### Single layers, calculated density of states near the Fermi level and work function

Using Quantum ESPRESSO with WC, we computed the density of states near the Fermi level and work function of 7 single layers. The table gives the values. All calculations started from structures that had been relaxed with r2SCAN.

| crystal | DOS within 0.2 eV of the Fermi level (states/eV per atom) | work function (eV) |
|---|---|---|
| FeI2 | 1.17 | 4.9 |
| FeBr2 | 0.96 | 5.1 |
| TiCl3 | 0.86 | 5.1 |
| NiBi2Te4 | 0.82 | 4.4 |
| FeCl2 | 0.80 | 5.4 |
| NbWTe3S | 0.74 | 5.0 |
| ReWTe3S | 0.34 | 4.6 |

FeI2 came out with the highest density of states near the Fermi level, 1.17 states/eV per atom, while ReWTe3S had the lowest density of states near the Fermi level, 0.34 states/eV per atom. In this table, the work function and the density of states near the Fermi level showed no clear relation to each other. Averaged over the 3 crystals that contain tellurium, the density of states near the Fermi level was 0.63 states/eV per atom. For the remaining crystals the mean was 0.95 states/eV per atom.